**Calculated shear modulus and elastic constant C12 of crystals that contain silicon**

For 8 crystals that contain silicon, the shear modulus and elastic constant C12 are given in the following table. The values were obtained from calculations with MACE-MPA-0+D3(BJ) in MACE.

| crystal | structure | shear modulus (GPa) | C12 (GPa) |
|---|---|---|---|
| Au2HgSiTe4 | I-42m | 8.68 | 49.2 |
| SnSiO4 | I-4 | 15.39 | -5.8 |
| Si3As2O9 | P6_3/m | 29.07 | 3.8 |
| Al2CdSiO6 | P-3m1 | 51.96 | 141.1 |
| LaTaSi2O8 | I-4m2 | 73.28 | 60.9 |
| SiGe5N8 | I-4 | 96.40 | 156.4 |
| Si4SnC5 | P3m1 | 124.43 | 114.0 |
| Si5PbN8 | R-3m | 177.98 | 133.8 |

The shear modulus ranges from 8.68 GPa for Au2HgSiTe4 to 177.98 GPa for Si5PbN8. As a rule, crystals with a higher shear modulus are seen to have a higher elastic constant C12 as well, although there are exceptions. An exception to this tendency is formed by Si4SnC5 and Al2CdSiO6. The shear modulus of Si4SnC5 is higher (124.43 GPa against 51.96 GPa), yet its elastic constant C12 (114.0 GPa) is lower than that of Al2CdSiO6 (141.1 GPa). The table can be split into the 4 crystals that contain oxygen and the rest. The mean shear modulus is 42.42 GPa for the first group and 101.87 GPa for the second.